**The net spin moments per atom of crystals of three elements**

For this exercise, the net spin moments per atom of 13 crystals of three elements were calculated with LDA, using GPAW, and collected in the table below. The structures used here had first been relaxed with a different method, PBEsol. We obtained the mean atomic mass from the formula of each crystal, not from the calculations.

```
crystal   structure  mean atomic mass (u)  net moment per atom (μB)
FeCoPd         I4mm                  73.7                     1.556
Co3Ni2Ru       Pmmm                  65.9                     0.901
Co2NiCu        P2/m                  60.0                     0.896
Co2NiRh3        R32                  80.9                     0.880
YCo3Ir2      P6/mmm                 108.4                     0.717
FeCoSn2      P6/mmm                  88.0                     0.367
InNi9Sn2      P-6m2                  73.4                     0.275
Li2IrO3        C2/m                  42.3                     0.167
Co4Si3Ge       Amm2                  49.1                     0.130
CeIr3B        Pm-3m                 145.5                     0.000
Ta3NbCo8       P3m1                  92.3                     0.000
KFeSe2         C2/c                  63.2                     0.000
MnCuO2          P-1                  37.6                     0.000
```

We found no clear connection between net spin moment per atom and mean atomic mass among these crystals. The 8 crystals that contain cobalt had a mean net spin moment per atom of 0.681 μB, against 0.088 μB for the rest.